# Silver-doped crystals compared by distance to the site's neighbours, change in volume per atom and substitution energy

This table covers 7 silver-doped crystals. For each, it gives the distance to the site's neighbours, change in volume per atom and substitution energy, calculated with PBEsol in the unnamed plane-wave code.

```
crystal	crystal structure	defect	mean distance to neighbours (Å)	change in volume (%)	substitution energy (eV)
AlPt3	P4/mbm	Ag-doped, cell of 32 atoms	2.8261	0.3	0.63
MgCu2GeTe4	I-42m	Ag-doped, cell of 40 atoms	2.7180	1.1	0.08
CaAl8Au4Si	P4mm	Ag-doped, cell of 28 atoms	2.5795	0.2	1.06
CdGeAs2	I-42d	Ag-doped, cell of 40 atoms	2.5302	-0.6	0.85
CuInS2	I-42d	Ag-doped, cell of 32 atoms	2.4626	-0.9	1.47
NiB	Cmcm	Ag-doped, cell of 24 atoms	2.2826	3.9	3.13
CaCu2O3	Pmmn	Ag-doped, cell of 48 atoms	2.1965	0.9	0.94
```

The distance to the site's neighbours largely runs against the substitution energy. Crystals with a higher substitution energy mostly show a smaller distance to the site's neighbours. An exception is Ag-doped CuInS2. Its substitution energy of 1.47 eV is higher than the 0.94 eV of Ag-doped CaCu2O3. Its distance to the site's neighbours of 2.4626 Å is larger than the 2.1965 Å of Ag-doped CaCu2O3. Neutral defects are assumed throughout. Energies refer to the pure elements as the source and sink of atoms.